# Computed density, formation energy, minimum optical phonon frequency and Young's modulus for a set of crystals of space group Pm

This table collects the density, formation energy, minimum optical phonon frequency and Young's modulus of 8 crystals of space group Pm. The values come from MACE-MPA-0 calculations carried out in MACE 0.3.16.

| crystal | density (g/cm³) | formation energy (eV/atom) | min. optical phonon at Γ (cm⁻¹) | Young's modulus (GPa) |
|---|---|---|---|---|
| VCrB7C | 4.213 | -0.193 | 186 | 493.7 |
| V4Ni4Si3Ge | 6.642 | -0.519 | 111 | 205.8 |
| TaNbVN3 | 9.867 | -0.973 | 102 | 346.0 |
| Co2NiRuGe4 | 8.457 | -0.235 | 98 | 163.9 |
| Al3InO6 | 4.340 | -2.560 | 91 | 97.0 |
| Ga3In3As4N2 | 5.690 | -0.109 | 47 | 74.0 |
| HfTi2IrSi4 | 8.031 | -0.605 | 45 | 145.3 |
| Ga3In3Sb2As4 | 5.273 | -0.202 | 37 | 56.8 |

At the two ends of the range in minimum optical phonon frequency stand VCrB7C, with 186 cm⁻¹, and Ga3In3Sb2As4, with 37 cm⁻¹. Where the minimum optical phonon frequency is higher, the Young's modulus is mostly higher too.

Compare V4Ni4Si3Ge and TaNbVN3. The minimum optical phonon frequency is higher for V4Ni4Si3Ge (111 cm⁻¹) than for TaNbVN3 (102 cm⁻¹), while the Young's modulus is lower for V4Ni4Si3Ge (205.8 GPa) than for TaNbVN3 (346.0 GPa). Averaged over the 3 crystals that contain vanadium, the minimum optical phonon frequency is 133 cm⁻¹. The remaining crystals average 64 cm⁻¹.